Maximum atomic spin moment and mean nearest-neighbour distance calculated for crystals that contain manganese

For 11 crystals that contain manganese we have calculated the maximum atomic spin moment and mean nearest-neighbour distance with r2SCAN, using the unnamed plane-wave code, and the results are collected in the following table.

```
crystal,max. spin moment of an atom (μB),mean nearest-neighbour distance (Å)
CaMnF6 (Fm-3m),2.55,1.8581
MnO (P4_2/mmc),3.44,1.9837
MnFeNi3Pd3 (Pmmm),3.99,2.5592
MnZn6O8 (Fm-3m),2.56,2.0218
MnIn2F4 (I4/mmm),4.22,2.2525
MnFeCoNi (P4mm),3.65,2.4688
MnCu3O4 (Fmmm),3.32,1.9288
K2MnS2 (Ibam),4.21,2.7323
La2MnNiO6 (R-3),2.77,2.0197
Mn5Ni4Pt (P4/mmm),3.90,2.5448
MnZnF6 (Fm-3m),2.57,1.8297
```

On the whole, the maximum atomic spin moment is larger where the mean nearest-neighbour distance is larger. This is a tendency, not a strict law. Compare MnZn6O8 with MnCu3O4. The mean nearest-neighbour distance is 2.0218 Å for MnZn6O8 and 1.9288 Å for MnCu3O4, so that of MnZn6O8 is larger. Even so, the maximum atomic spin moment of MnZn6O8, 2.56 μB, is smaller than that of MnCu3O4, 3.32 μB. Of all the crystals in the table, MnIn2F4 has the largest maximum atomic spin moment, 4.22 μB, and CaMnF6 the smallest, 2.55 μB.